### Results for point defects in crystals that contain antimony: distance to the site's neighbours, substitution energy and change in volume per atom

The table lists 10 point defects in crystals that contain antimony together with their distance to the site's neighbours, substitution energy and change in volume per atom. All values were calculated with PET-OMat-S in UPET 0.3.1.

```
crystal   crystal structure                      defect  mean distance to neighbours (Å)  substitution energy (eV)  change in volume (%)
PtSb2                  Pa-3  Sn-doped, cell of 24 atoms                             2.76                       0.2                   0.0
KCdSb                P4/nmm  Ge-doped, cell of 24 atoms                             2.84                       1.1                  −1.7
GeSb2Te4                R3m   I-doped, cell of 28 atoms                             3.22                       0.1                   2.6
Mg6GaSb                Pmm2  Bi-doped, cell of 32 atoms                             3.23                       0.2                   1.2
Al3Sb2P                Imm2  Zn-doped, cell of 30 atoms                             2.57                       0.5                   0.0
ZnSnSb2               I-42d  In-doped, cell of 32 atoms                             2.85                       0.0                  −0.4
GaIn2Sb3               P3m1  Zn-doped, cell of 24 atoms                             2.66                       0.2                  −2.3
SbO2                   C2/c  Se-doped, cell of 36 atoms                             1.94                       3.1                  −0.8
Al2SbAs                  Cm  Si-doped, cell of 24 atoms                             2.48                       1.5                   0.0
SrZn2Sb2              P-3m1  Se-doped, cell of 30 atoms                             2.85                      −0.8                  −0.6
```

The substitution energy is highest for Se-doped SbO2 (3.1 eV) and lowest for Se-doped SrZn2Sb2 (−0.8 eV). For most crystals here, the substitution energy and the distance to the site's neighbours change in opposite directions. A higher substitution energy usually comes with a smaller distance to the site's neighbours. Bi-doped Mg6GaSb and In-doped ZnSnSb2 go against this tendency. Bi-doped Mg6GaSb has the higher substitution energy of the two (0.2 eV and 0.0 eV), but its distance to the site's neighbours of 3.23 Å is larger than that of In-doped ZnSnSb2, which is 2.85 Å. Ge-doped KCdSb and Zn-doped GaIn2Sb3 also go against the tendency. With 1.1 eV, the substitution energy of Ge-doped KCdSb is higher than the 0.2 eV of Zn-doped GaIn2Sb3. Its distance to the site's neighbours, however, is larger, at 2.84 Å compared with 2.66 Å. These defect energies are for neutral defects. The atoms that are added or removed are exchanged with the pure elements.